Point defects in crystals that contain gold compared by change in volume per atom, density of states near the Fermi level and distance to the site's neighbours

Listed below are 9 point defects in crystals that contain gold, each with its change in volume per atom, density of states near the Fermi level and distance to the site's neighbours, all calculated with LDA as implemented in VASP.

\begin{tabular}{lrrrrr}
\hline
crystal & crystal structure & defect & change in volume (\%) & DOS within 0.4 eV of the Fermi level (states/eV per atom) & mean distance to neighbours (Å) \\
\hline
Ni4AgAuSn4 & Pm & 25\% As & -3.1 & 0.4 & 2.40 \\
InCoCuAu & F-43m & 12.5\% Al & -0.7 & 0.7 & 2.51 \\
AgAu2Sn & P-6m2 & As-doped, cell of 32 atoms & -1.1 & 0.4 & 2.64 \\
Ti3Au & Pm-3n & 25\% Ni & -2.5 & 1.1 & 2.72 \\
AuSn & NiAs type & 6.25\% Cu & -1.2 & 0.3 & 2.72 \\
BaLaAuSi3 & Amm2 & Bi-doped, cell of 24 atoms & 3.2 & 0.5 & 2.74 \\
AuPd & R-3m & Hg-doped, cell of 32 atoms & 0.5 & 0.6 & 2.81 \\
TiAu & P4/nmm & 25\% Ag & -0.3 & 0.6 & 2.94 \\
Hf2Al3Au & R-3m & 12.5\% Zr & 0.3 & 0.6 & 3.09 \\
\hline
\end{tabular}

The change in volume per atom is largest for Bi-doped BaLaAuSi3, at 3.2 %, and smallest for Ni4AgAuSn4 with 25% As, at -3.1 %. The distance to the site's neighbours and the change in volume per atom rise together in most cases, though not in every pair of crystals. One departure concerns Ti3Au with 25% Ni and InCoCuAu with 12.5% Al. With a distance to the site's neighbours of 2.72 Å, Ti3Au with 25% Ni exceeds InCoCuAu with 12.5% Al (2.51 Å), while its change in volume per atom, at -2.5 %, is smaller than that of InCoCuAu with 12.5% Al, at -0.7 %. The comparison of TiAu with 25% Ag with Bi-doped BaLaAuSi3 likewise departs from the trend. Here TiAu with 25% Ag exhibits the larger distance to the site's neighbours (2.94 Å versus 2.74 Å), yet its change in volume per atom of -0.3 % is smaller than the 3.2 % found for Bi-doped BaLaAuSi3.